## Calculated density and volume per atom of crystals that contain nitrogen

Below are 7 crystals that contain nitrogen with their density and volume per atom. The values come from PBE calculations in VASP 6.6.1. The mean atomic mass needs no calculation beyond the formula itself.

```
crystal,structure,density (g/cm³),volume per atom (Å³),mean atomic mass (u)
La3N,Fm-3m,7.7,23.24,107.68
YNb4N,P4/mmm,6.7,19.63,79.09
Ga3PN2,P6/mmm,5.7,13.06,44.69
LiSi3N2,P4/mmm,2.9,11.33,19.87
Hf2BeCN2,P4/mmm,10.3,10.91,67.67
NbNO3,R-3c,4.8,10.64,30.98
Si3C3N8,Pm,3.3,8.45,16.60
```

On the whole, the density is higher where the mean atomic mass is higher. The tendency does not hold for La3N and Hf2BeCN2. Although La3N has the higher mean atomic mass of the two (107.68 u, 67.67 u), its density of 7.7 g/cm³ is lower than the 10.3 g/cm³ of Hf2BeCN2. The volume per atom of La3N is 23.24 Å³, compared with 10.91 Å³ for Hf2BeCN2. This larger volume outweighs its heavier atoms, so La3N is the less dense. The highest density belongs to Hf2BeCN2 (10.3 g/cm³) and the lowest to LiSi3N2 (2.9 g/cm³).